Below are calculated band gaps for 6 crystals of space group R-3m. The calculations used r2SCAN+D4 and ran in the unnamed code. No calculation went into the mean atomic mass. The formula determines it.

```
crystal  band gap (eV)  mean atomic mass (u)
PbI2              2.69                 153.7
NiI2              0.99                 104.2
MnBr2             2.51                  71.6
NiCl2             2.24                  43.2
MgCl2             6.44                  31.7
Al4C3             1.70                  20.6
```

MgCl2 has the largest band gap in the table, at 6.44 eV. NiI2 has the smallest, at 0.99 eV. Knowing the mean atomic mass of a crystal in this table tells you little about its band gap.